Mean nearest-neighbour distance, maximum zone-centre phonon frequency without LO shift and formation energy of crystals of two elements

The table below lists the mean nearest-neighbour distance, maximum zone-centre phonon frequency without LO shift and formation energy of 15 crystals of two elements, all calculated with PBEsol in GPAW.

| crystal | structure | mean nearest-neighbour distance (Å) | max. phonon at Γ, no LO shift (cm⁻¹) | formation energy (eV/atom) |
|---|---|---|---|---|
| KCl | rock salt | 3.115 | 140.83 | -2.0046 |
| AgI | rock salt | 2.999 | 68.65 | -0.3001 |
| SrGe2 | CdI2 type | 2.759 | 223.60 | -0.5322 |
| Mg2Si | antifluorite | 2.738 | 282.35 | -0.1581 |
| CdS | NiAs type | 2.713 | 264.88 | -0.5094 |
| Tl3Ru | P4_2/mnm | 2.711 | 211.57 | 0.1604 |
| RuSb2 | Pnnm | 2.612 | 250.60 | -0.2675 |
| Cu3Pt | Cu3Au type | 2.600 | 238.83 | -0.1289 |
| AlFe3 | Cu3Au type | 2.555 | 369.78 | -0.1835 |
| TiCu | Pnma | 2.553 | 282.43 | -0.0490 |
| PtP2 | C2/c | 2.255 | 483.06 | -0.6223 |
| BeNi | CsCl type | 2.243 | 501.13 | -0.4854 |
| Ta2C | CdI2 type | 2.180 | 666.74 | -0.6552 |
| Ge3C | P6_3mc | 2.130 | 621.43 | 0.5639 |
| MgO | wurtzite | 1.978 | 522.92 | -2.6477 |

There is a general tendency for the maximum zone-centre phonon frequency without LO shift to be lower in crystals whose mean nearest-neighbour distance is larger. Counterexample: Mg2Si, mean nearest-neighbour distance 2.738 Å, maximum zone-centre phonon frequency without LO shift 282.35 cm⁻¹, against Cu3Pt, mean nearest-neighbour distance 2.600 Å, maximum zone-centre phonon frequency without LO shift 238.83 cm⁻¹. The mean nearest-neighbour distance is larger for Mg2Si, the maximum zone-centre phonon frequency without LO shift higher. The table spans maximum zone-centre phonon frequency without LO shift values from 68.65 cm⁻¹ for AgI up to 666.74 cm⁻¹ for Ta2C.